## Crystals of two elements: bulk moduli

Tabulated are calculated bulk moduli (PBE+D4, the unnamed code) for 12 crystals of two elements. Mean atomic masses are taken from the formulas rather than computed.

| crystal | mean atomic mass (u) | bulk modulus (GPa) |
|---|---|---|
| PdIn (CsCl type) | 111 | 126 |
| TaC (rock salt) | 96 | 334 |
| CoSb (NiAs type) | 90 | 148 |
| NiSb (NiAs type) | 90 | 120 |
| LaN (rock salt) | 76 | 127 |
| NiAs (NiAs type) | 67 | 145 |
| HfB2 (AlB2 type) | 67 | 258 |
| ZrSi2 (Cmcm) | 49 | 130 |
| CoAl (CsCl type) | 43 | 194 |
| CoSi2 (fluorite) | 38 | 195 |
| ZrB2 (AlB2 type) | 38 | 248 |
| SiS2 (Ibam) | 31 | 13 |

The bulk modulus is highest for TaC, at 334 GPa, and lowest for SiS2, at 13 GPa. Across the table, the bulk modulus gives little indication of the mean atomic mass.